# Crystals of space group Cmm2 that contain oxygen: density and lattice parameter c from calculations

For 7 crystals of space group Cmm2 that contain oxygen we calculated the density and lattice parameter c with r2SCAN+rVV10 in the unnamed plane-wave code, and the table collects the results.

| crystal | density (g/cm³) | c (Å) |
|---|---|---|
| Hf2SiSnO8 | 7.89 | 6.18 |
| Ti2SiSnO8 | 5.10 | 5.92 |
| W2S3O3 | 4.90 | 5.24 |
| SiSnPb2O8 | 8.17 | 6.38 |
| Mo2S3O3 | 3.19 | 5.39 |
| SiGe2SnO8 | 6.11 | 5.82 |
| Zr2SiSnO8 | 5.64 | 6.22 |

As a rough pattern, crystals with a larger lattice parameter c also tend to have a higher density, though not every pair follows it. One pair that breaks the pattern is Ti2SiSnO8 and SiGe2SnO8. The lattice parameter c of Ti2SiSnO8 is 5.92 Å and that of SiGe2SnO8 is 5.82 Å, yet the density of Ti2SiSnO8, 5.10 g/cm³, is lower than the 6.11 g/cm³ of SiGe2SnO8.